Table of mean nearest-neighbour distance, minimum direct gap, ionisation energy and electron affinity for films with (110) faces

This step of the workflow collects the mean nearest-neighbour distance, minimum direct gap, ionisation energy and electron affinity of 13 films with (110) faces, each calculated with PBEsol using VASP 6.6.1.

| crystal | crystal structure | film | mean nearest-neighbour distance (Å) | minimum direct gap (eV) | ionisation energy (eV) | electron affinity (eV) |
|---|---|---|---|---|---|---|
| HgSe(110) | zinc blende | 10.9 Å | 2.615 | 0.291 | 5.24 | 4.944 |
| Ga2BiSb(110) | – | 9 Å, Sb at the surface | 2.684 | 0.294 | 4.42 | 4.170 |
| HgTe(110) | – | 12 Å, Te at the surface | 2.779 | 0.367 | 4.82 | 4.453 |
| Ga5Sb2As3(110) | – | 10 Å, Sb at the surface | 2.462 | 0.668 | 4.45 | 4.173 |
| InAs(110) | – | 9 Å, As at the surface | 2.620 | 0.837 | 4.92 | 4.081 |
| CdSe(110) | zinc blende | 17.2 Å | 2.609 | 0.968 | 5.68 | 4.708 |
| AlSb(110) | zinc blende | 19.6 Å | 2.662 | 1.156 | 4.84 | 4.291 |
| Cd5Se2S3(110) | – | 10 Å, Se at the surface | 2.510 | 1.365 | 5.70 | 4.331 |
| AlInP2(110) | Pmc2_1 | 10.4 Å | 2.378 | 1.498 | 5.45 | 3.957 |
| MgO(110) | rock salt | 10.4 Å | 2.051 | 2.092 | 4.67 | 2.578 |
| Mg3Zn2O5(110) | I4/mmm | 8.5 Å | 2.101 | 2.120 | 4.76 | 2.951 |
| ZnS(110) | zinc blende | 5.7 Å | 2.268 | 2.478 | 5.98 | 3.689 |
| Li2ClF(110) | P4/mmm | 11.8 Å | 2.146 | 6.404 | 7.42 | 1.095 |

Of the crystals in the table, Li2ClF(110) has the largest minimum direct gap, at 6.404 eV, and HgSe(110) has the smallest, at 0.291 eV. Across most of the table, the crystals with a larger mean nearest-neighbour distance are the ones with a smaller minimum direct gap. One exception is AlSb(110) compared with Ga5Sb2As3(110): its mean nearest-neighbour distance is larger, 2.662 Å against 2.462 Å, but its minimum direct gap of 1.156 eV is larger than the 0.668 eV of Ga5Sb2As3(110).